## Films with (100) faces: electron affinity and minimum direct gap

Let's start with the table. It has 8 films with (100) faces, and the electron affinity and minimum direct gap for each come from calculations with optB88-vdW in CP2K 2026.2. Before these calculations, the crystal structures had already been relaxed with PBE.

| crystal | crystal structure | film | electron affinity (eV) | minimum direct gap (eV) |
|---|---|---|---|---|
| Sr2MgZnP2F2(100) | – | 8 Å, Mg at the surface | 3.0 | 0.719 |
| Cd4PbSe5(100) | Imm2 | 6.6 Å | 4.1 | 1.236 |
| Na6PbO5(100) | I4mm | 7.8 Å | 3.8 | 0.171 |
| ZrHfO4(100) | I-4m2 | 6.0 Å | 3.0 | 3.968 |
| ZnGeN2(100) | Pna2_1 | 11.0 Å | 4.8 | 1.029 |
| ZnAg2SiSe4(100) | I-4 | 12.0 Å | 4.6 | 1.337 |
| SrZnPF(100) | – | 8 Å, Zn at the surface | 2.9 | 1.201 |
| Cd2SnF6(100) | I4/mmm | 4.0 Å | 4.5 | 2.784 |

For electron affinity, the two ends are ZnGeN2(100) at 4.8 eV and SrZnPF(100) at 2.9 eV. For electron affinity and minimum direct gap, there's no clear pattern across the table.